## Ionisation energy, surface energy, band gap and mean nearest-neighbour distance in films with (010) faces

This entry lists 7 films with (010) faces together with their ionisation energy, surface energy, band gap and mean nearest-neighbour distance, which I obtained from r2SCAN calculations in VASP.

```
crystal        crystal structure    film  ionisation energy (eV)  surface energy (J/m²)  band gap (eV)  mean nearest-neighbour distance (Å)
Si2SnN4(010)              P2_1/m   6.1 Å                     6.1                   2.11            1.0                                 1.72
YSc5N6(010)                 Cmmm   6.8 Å                     3.9                   1.52            0.6                                 2.25
ZrHfO4(010)                   Pc   5.2 Å                     7.6                   1.34            4.4                                 1.99
In3AsPN(010)                  Cm   4.0 Å                     5.5                   0.55            1.9                                 2.23
PbSnS2(010)                 Amm2   6.1 Å                     4.9                   0.45            1.0                                 2.54
In3Sb2As(010)               Imm2  20.3 Å                     4.8                   0.45            0.4                                 2.71
CdSb(010)                   Pbca   8.3 Å                     4.7                   0.40            1.0                                 2.80
```

ZrHfO4(010) has the highest ionisation energy in the table, 7.6 eV, and YSc5N6(010) the lowest, 3.9 eV. I see the ionisation energy and the mean nearest-neighbour distance moving in opposite directions in most cases: a crystal with a higher ionisation energy usually has a smaller mean nearest-neighbour distance. In3Sb2As(010) does not fit this: its ionisation energy is higher than that of YSc5N6(010) (4.8 eV against 3.9 eV), yet its mean nearest-neighbour distance is larger (2.71 Å against 2.25 Å).